Shown below are 6 films with (110) faces that contain molybdenum with their surface energy, work function and density of states near the Fermi level. All values were calculated with LDA using CP2K.

```
crystal       crystal structure    film  surface energy (J/m²)  work function (eV)  DOS within 0.2 eV of the Fermi level (states/eV per atom)
Ti2AlMo(110)            Heusler   4.4 Å                    2.5                 4.5                                                       1.55
CoNiMo2(110)               Pmmm   6.5 Å                    3.1                 5.4                                                       1.26
Mo(110)                     bcc   6.7 Å                    3.5                 5.3                                                       0.97
TiMoSi4(110)               F222   4.0 Å                    2.3                 4.6                                                       0.63
MoSiGe(110)                I4mm  11.5 Å                    2.3                 4.6                                                       0.52
MoSi2(110)               I4/mmm   9.1 Å                    2.6                 4.7                                                       0.42
```

There is a tendency for a larger work function to go with a higher surface energy. The trend does not hold everywhere. Compared with Ti2AlMo(110), TiMoSi4(110) has a larger work function (4.6 eV against 4.5 eV), but its surface energy is lower (2.3 J/m² against 2.5 J/m²).